Table of band gap, effective electron mass and volume per atom for crystals of space group Pc

Using the unnamed code with PBEsol, band gap, effective electron mass and volume per atom were computed for 7 crystals of space group Pc, and these values make up the table below. Keep in mind that the mean atomic mass follows from the formula alone.

| crystal | mean atomic mass (u) | band gap (eV) | electron mass (mₑ) | volume per atom (Å³) |
|---|---|---|---|---|
| AlGaAsP | 50.7 | 1.13 | 0.1 | 21.471 |
| Mg2GeSnN4 | 37.0 | 1.78 | 0.2 | 12.851 |
| MgZnSi2N4 | 25.2 | 3.49 | 0.3 | 10.450 |
| Y3InO6 | 47.8 | 3.61 | 0.4 | 13.438 |
| GeSnO4 | 42.6 | 2.59 | 0.5 | 16.853 |
| SnSiO4 | 35.1 | 2.82 | 0.6 | 16.705 |
| ZrHfS4 | 66.3 | 0.89 | 0.8 | 19.288 |

As a rule, though not without exceptions, a larger band gap goes with a smaller volume per atom in this table. SnSiO4 runs against this trend. Its band gap is larger than that of Mg2GeSnN4 (2.82 eV against 1.78 eV), yet its volume per atom is larger (16.705 Å³ against 12.851 Å³). At the top of the range stands Y3InO6, with a band gap of 3.61 eV. At the bottom stands ZrHfS4, with 0.89 eV.